Listed: surface energy, band gap, work function and mean nearest-neighbour distance of 9 films that contain oxygen. All values were calculated with LDA in Quantum ESPRESSO.

| crystal | crystal structure | film | surface energy (J/m²) | band gap (eV) | work function (eV) | mean nearest-neighbour distance (Å) |
|---|---|---|---|---|---|---|
| Mg2CdO3(10-10) | P-3m1 | 7.9 Å | 2.6 | 0.0 | 3.9 | 1.98 |
| CoPdO2(11-20) | R-3m | 7.0 Å | 2.0 | 0.0 | 4.9 | 1.86 |
| BaSrCuO3(010) | Imm2 | 4.0 Å | 0.9 | 0.0 | 3.4 | 2.06 |
| CoNi2O3(001) | Immm | 4.5 Å | 0.9 | 0.0 | 5.1 | 1.92 |
| WO2(100) | rutile | 12.3 Å | 2.2 | 0.0 | 6.2 | 1.93 |
| LiInO(110) | P4/mmm | 8.3 Å | 0.6 | 0.0 | 4.3 | 2.06 |
| YTiO3(001) | Pnma | 5.2 Å | 1.5 | 0.0 | 3.2 | 1.96 |
| TaRuO4(100) | Cmmm | 6.4 Å | 1.6 | 0.0 | 5.1 | 1.90 |
| CoHgPd2O4(100) | C2/m | 17.7 Å | 2.1 | 0.0 | 4.5 | 1.93 |

Crystals with a larger work function mostly have a smaller mean nearest-neighbour distance. An exception is WO2(100): its work function is larger than that of CoPdO2(11-20) (6.2 eV against 4.9 eV), yet its mean nearest-neighbour distance is larger (1.93 Å against 1.86 Å).